# Results for crystals of space group P4/mmm: minimum direct gaps

The table below lists the minimum direct gaps of 8 crystals of space group P4/mmm, calculated with r2SCAN+D3(BJ) in VASP. Prior to these calculations, all structures were relaxed with PBE+D3(BJ). The mean atomic mass listed in the table is not a result of the calculations but follows directly from the chemical formula.

| crystal | minimum direct gap (eV) | mean atomic mass (u) |
|---|---|---|
| Li5PH2 | 0.93 | 8.5 |
| Rb5PH2 | 0.53 | 57.5 |
| Na4SrTe2F2 | 1.10 | 52.5 |
| K4SrSe2F2 | 1.68 | 48.9 |
| Na5PH2 | 0.70 | 18.5 |
| Na4SrSe2F2 | 1.85 | 41.7 |
| K5PH2 | 0.73 | 28.6 |
| Na4SrS2F2 | 2.14 | 31.3 |

Of the crystals in the table, Na4SrS2F2 has the largest minimum direct gap at 2.14 eV, and Rb5PH2 the smallest at 0.53 eV. Sorting the crystals by mean atomic mass does not bring out any consistent trend in the minimum direct gap.